Here we list 12 crystals of space group Amm2 together with their volume per atom and density of states near the Fermi level. The values are results of PBE calculations that we run in VASP.

| crystal | volume per atom (Å³) | DOS within 0.2 eV of the Fermi level (states/eV per atom) |
|---|---|---|
| TiCu | 14.62 | 1.051 |
| YVCoCu | 17.26 | 0.757 |
| HfTaSi | 17.57 | 0.709 |
| BaZrGa2Pb2 | 29.14 | 0.552 |
| AlNi | 12.46 | 0.499 |
| Al5CoNi3Ru | 12.35 | 0.467 |
| CoPtB2 | 9.37 | 0.445 |
| Y2GaPb2As | 25.81 | 0.421 |
| FeIrP | 12.83 | 0.394 |
| Ni4Pt2Si3 | 12.77 | 0.243 |
| AlIn3BiP3 | 24.17 | 0.201 |
| Si7C | 17.67 | 0.085 |

The volume per atom does not follow the density of states near the Fermi level in any clear way here. For density of states near the Fermi level, the values run between 0.085 states/eV per atom for Si7C and 1.051 states/eV per atom for TiCu.